# Gap between filled and empty levels and maximum atomic spin moment across a set of point defects in crystals that contain oxygen

What follows is a table of 11 point defects in crystals that contain oxygen together with their gap between filled and empty levels and maximum atomic spin moment. The values are not measured but calculated, using PBEsol as implemented in VASP 6.6.1. All structures had first been relaxed with r2SCAN, and the present calculations were carried out on these relaxed structures.

```json
[
  {"crystal": "BaSrHf2O6", "crystal structure": "Cmmm", "defect": "12.5% Fe", "gap between filled and empty levels (eV)": 0.15, "max. spin moment of an atom (μB)": 1.724},
  {"crystal": "MgZnGeO4", "crystal structure": "Imma", "defect": "Cu-doped, cell of 28 atoms", "gap between filled and empty levels (eV)": 0.00, "max. spin moment of an atom (μB)": 0.602},
  {"crystal": "ZrHf3O8", "crystal structure": "I-42m", "defect": "Hf vacancy (site 2 of 2), cell of 47 atoms", "gap between filled and empty levels (eV)": 0.20, "max. spin moment of an atom (μB)": 0.585},
  {"crystal": "SrSnO3", "crystal structure": "Imma", "defect": "N-doped, cell of 40 atoms", "gap between filled and empty levels (eV)": 0.31, "max. spin moment of an atom (μB)": 0.521},
  {"crystal": "WO3", "crystal structure": "P-42_1m", "defect": "4.17% N", "gap between filled and empty levels (eV)": 0.00, "max. spin moment of an atom (μB)": 0.439},
  {"crystal": "Sc2AlGaO6", "crystal structure": "R3", "defect": "Al vacancy, cell of 39 atoms", "gap between filled and empty levels (eV)": 0.20, "max. spin moment of an atom (μB)": 0.397},
  {"crystal": "TiO2", "crystal structure": "P3_121", "defect": "P-doped, cell of 27 atoms", "gap between filled and empty levels (eV)": 0.84, "max. spin moment of an atom (μB)": 0.333},
  {"crystal": "Si2GeO6", "crystal structure": "C2", "defect": "Bi-doped, cell of 36 atoms", "gap between filled and empty levels (eV)": 0.37, "max. spin moment of an atom (μB)": 0.278},
  {"crystal": "SiO2", "crystal structure": "P3_221", "defect": "B-doped, cell of 27 atoms", "gap between filled and empty levels (eV)": 0.00, "max. spin moment of an atom (μB)": 0.231},
  {"crystal": "LaScSi2O7", "crystal structure": "C2", "defect": "La interstitial, cell of 34 atoms", "gap between filled and empty levels (eV)": 0.03, "max. spin moment of an atom (μB)": 0.205},
  {"crystal": "MgO2", "crystal structure": "Pa-3", "defect": "Mg vacancy, cell of 23 atoms", "gap between filled and empty levels (eV)": 0.00, "max. spin moment of an atom (μB)": 0.172}
]
```

No clear connection between the maximum atomic spin moment and the gap between filled and empty levels can be made out in this table.